## Crystals of space group R-3m that contain nitrogen compared by density, mean nearest-neighbour distance and density of states near the Fermi level

The table lists the density, mean nearest-neighbour distance and density of states near the Fermi level of 8 crystals of space group R-3m that contain nitrogen. All values were calculated with PBEsol in VASP 6.6.1.

```
crystal   density (g/cm³)  mean nearest-neighbour distance (Å)  DOS within 0.2 eV of the Fermi level (states/eV per atom)
Hf5C4N               13.1                               2.2714                                                       0.16
Ag5Br2N               7.5                               2.5102                                                       0.23
Hf3TiN4              12.2                               2.2059                                                       0.31
Zr2Hf3N5             11.4                               2.2406                                                       0.31
HfTiCN                9.8                               2.1862                                                       0.31
Ta5CN4               15.2                               2.1826                                                       0.37
ZrTi3N4               6.1                               2.1330                                                       0.39
TaNb3N4              10.2                               2.1819                                                       0.44
```

The mean nearest-neighbour distance is largest for Ag5Br2N, with 2.5102 Å. It is smallest for ZrTi3N4, with 2.1330 Å. In this table, the density of states near the Fermi level tends to be lower where the mean nearest-neighbour distance is larger. Ag5Br2N has a larger mean nearest-neighbour distance than Hf5C4N, at 2.5102 Å against 2.2714 Å. Yet its density of states near the Fermi level is higher, at 0.23 states/eV per atom against 0.16 states/eV per atom. HfTiCN and TaNb3N4 have nearly the same mean nearest-neighbour distance, at 2.1862 Å and 2.1819 Å. Their density of states near the Fermi level differs clearly, at 0.31 states/eV per atom and 0.44 states/eV per atom.